## Calculated density of states near the Fermi level and volume per atom for crystals of space group P2/m

What follows is a table of density of states near the Fermi level and volume per atom for 7 crystals of space group P2/m, computed with r2SCAN+rVV10 in VASP.

| crystal | DOS within 0.2 eV of the Fermi level (states/eV per atom) | volume per atom (Å³) |
|---|---|---|
| CaIn2C2 | 0.26 | 17.98 |
| W3Mo | 0.42 | 15.66 |
| TaPtS4 | 0.53 | 20.02 |
| TaPtSe4 | 0.51 | 22.91 |
| TiW3 | 0.83 | 15.66 |
| PtMoTe4 | 0.60 | 26.05 |
| TaPtTe4 | 0.58 | 27.81 |

Look at TaPtS4 20.02 Å³, TaPtSe4 22.91 Å³, TaPtTe4 27.81 Å³, where just one element goes down the periodic table within its group. The volume per atom increases throughout. The volume per atom does not follow the density of states near the Fermi level in any obvious way in this set. Among the 4 crystals that contain platinum, the volume per atom averages 24.20 Å³, while the other crystals average 16.43 Å³.